Calculated Young's modulus, elastic constant C11, elastic constant C33 and elastic constant C13 of crystals of space group P-6

Here we look at 11 crystals of space group P-6. For each one, MACE-MPA-0 calculations in MACE 0.3.16 gave the Young's modulus, elastic constant C11, elastic constant C33 and elastic constant C13 shown in the table.

```
crystal      Young's modulus (GPa)  C11 (GPa)  C33 (GPa)  C13 (GPa)
LaYBr3Cl3                    36.33         33       70.3         31
Hf3Ge3N8                     66.65        121      199.8         71
Zr3Si3N8                     39.71        107      221.5         72
Ti3Si3N8                    114.28        165      266.8         76
Hf3Si3N8                     53.41        166      251.4         92
Co6SiGeSn                   122.25        204      182.4        137
TaCo6SiGe                   161.33        318      251.7        143
Ti2Ru2AsP                   223.57        334      307.7        150
Pd3Pt3Si2Ge                 125.75        251      206.7        156
Ti3CrW2N6                   172.44        308      531.8        175
Ta3Ir3SiGe2                 194.16        320      323.3        197
```

- Among these crystals, LaYBr3Cl3 has the lowest Young's modulus (36.33 GPa) and Ti2Ru2AsP the highest (223.57 GPa).
- Crystals with a higher Young's modulus mostly have a higher elastic constant C11 as well.
- One pair that goes against it is Hf3Ge3N8 (Young's modulus 66.65 GPa, elastic constant C11 121 GPa) and Hf3Si3N8 (Young's modulus 53.41 GPa, elastic constant C11 166 GPa). Hf3Ge3N8 has the higher Young's modulus, yet its elastic constant C11 is lower.
- Mean Young's modulus: 170.10 GPa for the 3 crystals that contain titanium, 99.95 GPa for all others.
- Compare Ti3Si3N8 114.28 GPa, Zr3Si3N8 39.71 GPa, Hf3Si3N8 53.41 GPa: one element moves down its group, yet the Young's modulus changes direction along the way.